Calculated minimum direct gaps for crystals of space group I4/m

I ran SCAN calculations in VASP on 11 crystals of space group I4/m to get their minimum direct gaps. The table gives the results. I used structures relaxed with PBEsol as input for these calculations. I did not calculate the mean atomic mass. It comes from the chemical formula alone.

| crystal | minimum direct gap (eV) | mean atomic mass (u) |
|---|---|---|
| SnS2 | 0.624 | 60.94 |
| PbZrO3 | 2.561 | 69.28 |
| Ba2ZrPbO6 | 2.589 | 66.91 |
| SnO2 | 2.602 | 50.24 |
| PbTiO3 | 2.609 | 60.61 |
| Sr2ZrPbO6 | 2.702 | 56.97 |
| Sr2HfTiO6 | 3.259 | 49.76 |
| Sr2TiSnO6 | 3.527 | 43.78 |
| Sr2TaGaO6 | 4.578 | 52.19 |
| Sr2ZrSnO6 | 4.832 | 48.12 |
| Sr2HfSnO6 | 4.909 | 56.84 |

In this set the minimum direct gap is smallest for SnS2 (0.624 eV) and largest for Sr2HfSnO6 (4.909 eV). Crystals with a larger minimum direct gap mostly have a lower mean atomic mass, though not without exceptions.

Sr2HfSnO6 does not fit this: its minimum direct gap is larger than that of Sr2HfTiO6 (4.909 eV against 3.259 eV), yet its mean atomic mass is higher (56.84 u against 49.76 u). I note that SnO2 and PbTiO3 share nearly the same minimum direct gap (2.602 eV, 2.609 eV) but differ clearly in mean atomic mass (50.24 u, 60.61 u). Some of these crystals exist only on paper, and calculations like these do not show which of them can be made.